Mercury-doped crystals that contain oxygen: change in volume per atom, substitution energy and distance to the site's neighbours

None of the values in this table are measured. The change in volume per atom, substitution energy and distance to the site's neighbours of these 11 mercury-doped crystals that contain oxygen come from PBE calculations carried out in the unnamed plane-wave code.

\begin{tabular}{lrrrrr}
\hline
crystal & crystal structure & defect & change in volume (\%) & substitution energy (eV) & mean distance to neighbours (Å) \\
\hline
MnIn2FeO6 & P-6m2 & Hg-doped, cell of 30 atoms & -0.5 & 3.2 & 2.40 \\
InAg3O2 & R-3m & Hg-doped, cell of 24 atoms & -0.1 & 0.6 & 2.78 \\
Al3In2CuO8 & Cm & Hg-doped, cell of 28 atoms & 0.5 & 2.6 & 2.37 \\
Ca2In2O5 & Ima2 & Hg-doped, cell of 36 atoms & 0.8 & 3.7 & 2.30 \\
AlGaCu2O4 & P-3m1 & Hg-doped, cell of 32 atoms & 2.7 & 1.9 & 2.18 \\
ScGaO3 & Cm & Hg-doped, cell of 30 atoms & 2.8 & 9.0 & 2.36 \\
Ga2MoO6 & P4\_2/mnm & Hg-doped, cell of 36 atoms & 3.2 & 5.5 & 2.23 \\
Li2TaNbO6 & R3 & Hg-doped, cell of 40 atoms & 3.9 & 5.9 & 2.52 \\
Li2ZrTeO6 & R3 & Hg-doped, cell of 40 atoms & 4.3 & 5.3 & 2.18 \\
InBO3 & R-3c & Hg-doped, cell of 40 atoms & 4.6 & 9.4 & 2.03 \\
Al2GaInO6 & Cm & Hg-doped, cell of 30 atoms & 5.3 & 7.8 & 2.31 \\
\hline
\end{tabular}

As a rule, the crystals with a larger change in volume per atom also have a higher substitution energy, though the rule is not strict. The tendency does not hold everywhere. Take Hg-doped Li2ZrTeO6 and Hg-doped ScGaO3: Hg-doped Li2ZrTeO6 has the larger change in volume per atom, 4.3 % against 2.8 %, but its substitution energy of 5.3 eV is lower than the 9.0 eV of Hg-doped ScGaO3.

Look also at Hg-doped AlGaCu2O4 and Hg-doped MnIn2FeO6. The change in volume per atom is larger for Hg-doped AlGaCu2O4, with 2.7 % against -0.5 % for Hg-doped MnIn2FeO6. The substitution energy of Hg-doped AlGaCu2O4, however, is lower: 1.9 eV for Hg-doped AlGaCu2O4 against 3.2 eV for Hg-doped MnIn2FeO6. Of all the crystals listed, Hg-doped Al2GaInO6 has the largest change in volume per atom (5.3 %) and Hg-doped MnIn2FeO6 the smallest (-0.5 %). The defects are neutral, and their energies are for atoms exchanged with the pure elements.